## Computed maximum atomic spin moment, maximum shift of a host atom and maximum gap near the Fermi level for a set of point defects in crystals that contain oxygen

Here the calculated maximum atomic spin moment, maximum shift of a host atom and maximum gap near the Fermi level are shown for 6 point defects in crystals that contain oxygen. The values come from PBE calculations carried out in Quantum ESPRESSO.

| crystal | crystal structure | defect | max. spin moment of an atom (μB) | max. shift of a host atom (Å) | max. gap near the Fermi level (eV) |
|---|---|---|---|---|---|
| HfSiGe2O8 | P2 | Ge vacancy (site 1 of 2), cell of 23 atoms | 0.492 | 0.36 | 3.2 |
| MgZnO2 | Pmn2_1 | Zn vacancy, +0.8% biaxial strain in the (001) plane, cell of 31 atoms | 0.303 | 0.25 | 2.0 |
| BaSr2P2O8 | R-3m | Sr vacancy, cell of 25 atoms | 0.219 | 0.38 | 5.2 |
| ZnGeO3 | R-3 | Zn-on-Ge antisite, cell of 40 atoms | 0.194 | 0.15 | 1.9 |
| LiNbO3 | R3c | Li vacancy, cell of 39 atoms | 0.095 | 0.15 | 3.3 |
| NaAlO2 | R-3m | Na vacancy, +1.2% biaxial strain in the (0001) plane, cell of 27 atoms | 0.095 | 0.09 | 4.5 |

As a general tendency, the maximum atomic spin moment and the maximum shift of a host atom rise together: crystals whose maximum atomic spin moment is larger usually have a larger maximum shift of a host atom. This does not hold for the Ge vacancy in HfSiGe2O8 and the Sr vacancy in BaSr2P2O8. Although the Ge vacancy in HfSiGe2O8 has the larger maximum atomic spin moment of the two (0.492 μB against 0.219 μB), its maximum shift of a host atom is smaller, at 0.36 Å against 0.38 Å. Of the crystals in the table, the Sr vacancy in BaSr2P2O8 has the largest maximum shift of a host atom, at 0.38 Å, and the Na vacancy in NaAlO2 has the smallest, at 0.09 Å.